Computed distance to the site's neighbours and density of states near the Fermi level in point defects in crystals that contain molybdenum

The table below lists the distance to the site's neighbours and density of states near the Fermi level of 9 point defects in crystals that contain molybdenum, which I calculated with PBE+D3(BJ) in VASP.

| crystal | crystal structure | defect | mean distance to neighbours (Å) | DOS within 0.4 eV of the Fermi level (states/eV per atom) |
|---|---|---|---|---|
| MoTeSe | Pm | 25% Sb | 2.97 | 0.47 |
| WMo3Te8 | Pm | 12.5% Sb | 2.82 | 0.34 |
| WMoTe2S2 | Pm | 12.5% Sb | 2.73 | 0.31 |
| TaMoTeS3 | P3m1 | Br-doped, cell of 24 atoms | 2.68 | 0.29 |
| VMoSe2S2 | P3m1 | W-doped, cell of 24 atoms | 2.47 | 0.29 |
| TaMoSeS3 | P3m1 | Nb-doped, cell of 24 atoms | 2.46 | 0.44 |
| VW2MoS8 | Pmm2 | Re-doped, cell of 24 atoms | 2.40 | 0.24 |
| NbMoS4 | P-6m2 | Cr-doped, cell of 24 atoms | 2.34 | 0.30 |
| VMoSe3S | P3m1 | 16.7% P, −1% biaxial strain in the (0001) plane | 2.27 | 0.23 |

Crystals with a larger distance to the site's neighbours mostly had a higher density of states near the Fermi level as well. This did not hold for WMoTe2S2 with 12.5% Sb compared with Nb-doped TaMoSeS3. With a larger distance to the site's neighbours of 2.73 Å against 2.46 Å, WMoTe2S2 with 12.5% Sb still had a lower density of states near the Fermi level, 0.31 states/eV per atom against 0.44 states/eV per atom.